### The elastic constant C33, elastic constant C12, volume per atom and Debye temperature of crystals of space group R-3m

This table brings together 12 crystals of space group R-3m and reports their elastic constant C33, elastic constant C12, volume per atom and Debye temperature, which we compute with PET-OMat-S+D3(BJ) in UPET.

\begin{tabular}{lrrrr}
\hline
crystal & C33 (GPa) & C12 (GPa) & volume per atom (Å³) & elastic Debye temperature (K) \\
\hline
Ba2PI & 37.6 & 14 & 39.630 & 174 \\
Mg3ZnO4 & 336.9 & 93 & 9.497 & 754 \\
Hf3Si3N8 & 457.3 & 175 & 10.720 & 475 \\
YInN2 & 293.4 & 103 & 13.542 & 514 \\
P2Se3 & 39.0 & 31 & 20.492 & 251 \\
Sc2Al2InN5 & 448.8 & 129 & 10.302 & 796 \\
GaInCu2O4 & 384.2 & 82 & 12.500 & 353 \\
BaNb2P2O11 & 96.4 & 69 & 15.011 & 478 \\
Si3Ge3N8 & 630.7 & 131 & 9.087 & 975 \\
Sc3In2N5 & 339.1 & 108 & 11.815 & 628 \\
Sc4C3 & 179.3 & 112 & 15.677 & 462 \\
CsPt2Te3 & 22.0 & 23 & 32.066 & 135 \\
\hline
\end{tabular}

Of all entries, Hf3Si3N8 shows the highest elastic constant C12 (175 GPa), while Ba2PI shows the lowest (14 GPa). The elastic constant C12 and the elastic constant C33 mostly rise together in this table. Compare Sc4C3 with GaInCu2O4: the elastic constant C12 of Sc4C3, 112 GPa, exceeds that of GaInCu2O4, 82 GPa, yet the elastic constant C33 of Sc4C3, 179.3 GPa, is lower than the 384.2 GPa of GaInCu2O4. Averaged over the 5 crystals that contain nitrogen, the elastic constant C12 comes to 129 GPa, compared with 61 GPa for the rest.